The table lists the lattice parameter a, lattice parameter b and formation energy of 7 crystals of space group Fmmm that contain nitrogen, calculated with PET-OMat-S in UPET.

```
crystal         a (Å)   b (Å)  formation energy (eV/atom)
YScIn2N4       6.6656  9.5454                     -0.7736
Zr2CN          6.5835  9.3074                     -1.4178
YSc2AlN4       6.4253  9.1399                     -1.5638
Ca2LiMg2B3N6   6.9126  9.1231                     -1.0210
ScAlIn2N4      6.3327  9.0771                     -0.5501
SrLi2PbN2      7.7727  7.7930                     -0.2124
Mn3ZnGa2Co2N2  7.5595  7.5264                     -0.1366
```

Among the crystals listed, Mn3ZnGa2Co2N2 has the highest formation energy, at -0.1366 eV/atom, and YSc2AlN4 the lowest formation energy, at -1.5638 eV/atom. Where the formation energy is higher, the lattice parameter b is usually smaller. Take YScIn2N4 and YSc2AlN4. The formation energy of YScIn2N4 is higher, -0.7736 eV/atom against -1.5638 eV/atom, but its lattice parameter b, 9.5454 Å, is larger than that of YSc2AlN4, 9.1399 Å.